Calculations with PBE in VASP 6.6.1 gave the density and band gap shown here for 8 crystals that contain bromine. Mean atomic masses are taken from the formulas, not from the calculations.

| crystal | structure | mean atomic mass (u) | density (g/cm³) | band gap (eV) |
|---|---|---|---|---|
| Cs2Zn2Br3Cl3 | P-6m2 | 74.26 | 3.86 | 3.507 |
| Sn2SbBr | R-3m | 109.77 | 5.64 | 0.000 |
| RbBrO3 | R3m | 42.67 | 3.57 | 4.029 |
| WBrN | Cmmm | 92.58 | 9.20 | 0.000 |
| ScAlBr6 | R-3 | 68.92 | 4.07 | 2.056 |
| Rb2PbPBr | Cmmm | 97.80 | 4.00 | 0.000 |
| BeBr2 | P3_121 | 56.27 | 3.49 | 5.011 |
| CsPbBr3 | I4/mcm | 115.96 | 4.57 | 1.942 |

The highest density in the table belongs to WBrN (9.20 g/cm³), the lowest density to BeBr2 (3.49 g/cm³). The table shows a tendency for the band gap to be smaller in crystals whose density is higher.

Against the trend, CsPbBr3, although its density (4.57 g/cm³) is higher than that of Rb2PbPBr (4.00 g/cm³), has a band gap of 1.942 eV, which is larger than the 0.000 eV of Rb2PbPBr. ScAlBr6 and Rb2PbPBr have nearly the same density (4.07 g/cm³ and 4.00 g/cm³), but their band gap differs clearly: 2.056 eV and 0.000 eV.